## Crystals that contain aluminium: elastic constant C33, density and elastic constant C13

The following table gives the elastic constant C33, density and elastic constant C13 of 13 crystals that contain aluminium. The values are results of PET-OMat-S calculations carried out in UPET.

\begin{tabular}{lrrrr}
\hline
crystal & structure & C33 (GPa) & density (g/cm³) & C13 (GPa) \\
\hline
AlNiCu & P3m1 & 278.4 & 6.64 & 83 \\
YSc2Al2N5 & R-3m & 426.5 & 4.61 & 83 \\
LiAlSe2 & R3m & 45.3 & 3.36 & 13 \\
Al6Cu2Ru & P-3m1 & 160.4 & 4.38 & 73 \\
Al4Pt2Ru2Mo & P3m1 & 190.4 & 8.44 & 129 \\
Zn2AlCo3 & I4/mmm & 221.0 & 7.85 & 132 \\
Mn2Al2GaPb & P4mm & 176.6 & 7.18 & 34 \\
TiAl2W & P4/mmm & 238.4 & 7.49 & 101 \\
TaAl10Cu & R-3 & 176.7 & 4.42 & 62 \\
MnAl2 & P4/mmm & 256.1 & 3.77 & 36 \\
Al6CoNi4Pt & P4/mmm & 210.8 & 7.26 & 144 \\
Al4CuRh & P4/mmm & 203.7 & 4.54 & 90 \\
AlGa2Sb3 & P3m1 & 96.2 & 4.89 & 22 \\
\hline
\end{tabular}

Sorting the table by density shows the elastic constant C13 increasing for the most part. The tendency fails for Mn2Al2GaPb relative to Al4CuRh: the density is higher for Mn2Al2GaPb (7.18 g/cm³, as against 4.54 g/cm³), whereas the elastic constant C13 is lower (34 GPa, as against 90 GPa). The density hardly separates Mn2Al2GaPb (7.18 g/cm³) from Al6CoNi4Pt (7.26 g/cm³), yet the elastic constant C13 does, at 34 GPa and 144 GPa.